Below, 7 iron-doped crystals with their maximum atomic spin moment and change in volume per atom, each value calculated at the PBE level in VASP.

| crystal | crystal structure | defect | max. spin moment of an atom (μB) | change in volume (%) |
|---|---|---|---|---|
| MgSbF5 | P2_1/c | Fe-doped, cell of 28 atoms | 3.6 | 1.49 |
| Ga2NiO4 | R3m | Fe-doped, cell of 28 atoms | 3.6 | 0.54 |
| Zn2SeS | P3m1 | Fe-doped, +3% biaxial strain in the (0001) plane, cell of 36 atoms | 3.3 | -0.16 |
| VO | I4/mmm | Fe-doped, cell of 32 atoms | 3.1 | 0.72 |
| Ag | fcc | Fe-doped, cell of 27 atoms | 2.9 | -0.95 |
| NiCu | WC type | Fe-doped, cell of 36 atoms | 2.9 | 0.41 |
| Al4CuPt | Cmme | Fe-doped, cell of 36 atoms | 2.8 | -0.48 |

There is a positive tendency between maximum atomic spin moment and change in volume per atom. Where the maximum atomic spin moment is larger, the change in volume per atom is mostly larger too. The tendency breaks for Fe-doped Ga2NiO4 and Fe-doped VO. Although the maximum atomic spin moment of Fe-doped Ga2NiO4 (3.6 μB) is larger than that of Fe-doped VO (3.1 μB), the change in volume per atom of Fe-doped Ga2NiO4 (0.54 %) is smaller than that of Fe-doped VO (0.72 %).